For 9 crystals with the antifluorite structure, we calculated the lattice parameter a and shear modulus. The calculations used MACE-MPA-0 and were carried out in MACE 0.3.16.

```json
[
  {"crystal": "Mg2Pb", "a (Å)": 6.91, "shear modulus (GPa)": 14.02},
  {"crystal": "In2Au", "a (Å)": 6.70, "shear modulus (GPa)": 16.58},
  {"crystal": "Mg2Si", "a (Å)": 6.34, "shear modulus (GPa)": 32.66},
  {"crystal": "Rh2Bi", "a (Å)": 6.20, "shear modulus (GPa)": 20.92},
  {"crystal": "Rh2Sb", "a (Å)": 6.02, "shear modulus (GPa)": 48.42},
  {"crystal": "Ga2Pt", "a (Å)": 6.01, "shear modulus (GPa)": 16.64},
  {"crystal": "Al2Ru", "a (Å)": 5.87, "shear modulus (GPa)": 31.77},
  {"crystal": "Al2Cu", "a (Å)": 5.79, "shear modulus (GPa)": 52.13},
  {"crystal": "Rh2As", "a (Å)": 5.71, "shear modulus (GPa)": 81.70}
]
```

At the top of the shear modulus scale sits Rh2As, with 81.70 GPa. At the bottom sits Mg2Pb, with 14.02 GPa. In most cases, the crystals with the higher shear modulus show the smaller lattice parameter a. Mg2Si and Ga2Pt break the pattern. The shear modulus of Mg2Si, 32.66 GPa, is higher than the 16.64 GPa of Ga2Pt. Even so, its lattice parameter a is larger: 6.34 Å against 6.01 Å.